**Point defects in crystals that contain silver: calculated density of states near the Fermi level, change in volume per atom and distance to the site's neighbours**

The values in the table below are the density of states near the Fermi level, change in volume per atom and distance to the site's neighbours of 10 point defects in crystals that contain silver, calculated with PBEsol using VASP.

```
crystal    crystal structure                      defect  DOS within 0.4 eV of the Fermi level (states/eV per atom)  change in volume (%)  mean distance to neighbours (Å)
Zn3Ga2Ag3               Amm2  Li-doped, cell of 32 atoms                                                      0.256                 -0.41                             2.78
Ag                      R-3m                     3.7% Au                                                      0.260                 -0.14                             2.87
Cu5AgSn2                Pmm2                    12.5% Cd                                                      0.274                 -0.52                             2.79
AlAg4                   R-3m                    3.57% In                                                      0.290                  1.00                             2.90
AgAu2Pd                 P2/m                    6.25% Mg                                                      0.322                 -0.13                             2.82
Cu7Ag2Au3              P-4m2                    14.3% Mn                                                      0.357                  1.83                             2.75
Al4Ag                  P-6m2                      25% Pb                                                      0.386                  5.66                             3.34
CuAgPt                  P3m1                      25% Au                                                      0.399                  1.55                             2.77
FeAgO2                  R-3m                    14.3% Mn                                                      0.601                  0.32                             1.92
Co2CuAg                P-6m2                      25% Au                                                      0.940                  7.39                             2.70
```

Of all the crystals in the table, Co2CuAg with 25% Au has the largest change in volume per atom, at 7.39 %, while Cu5AgSn2 with 12.5% Cd has the smallest, at -0.52 %. The change in volume per atom and the density of states near the Fermi level broadly go together here, so that a larger change in volume per atom usually comes with a higher density of states near the Fermi level. An example that does not follow the pattern is Cu7Ag2Au3 with 14.3% Mn, whose change in volume per atom of 1.83 % exceeds the 0.32 % of FeAgO2 with 14.3% Mn, while the density of states near the Fermi level of Cu7Ag2Au3 with 14.3% Mn (0.357 states/eV per atom) is lower than that of FeAgO2 with 14.3% Mn (0.601 states/eV per atom).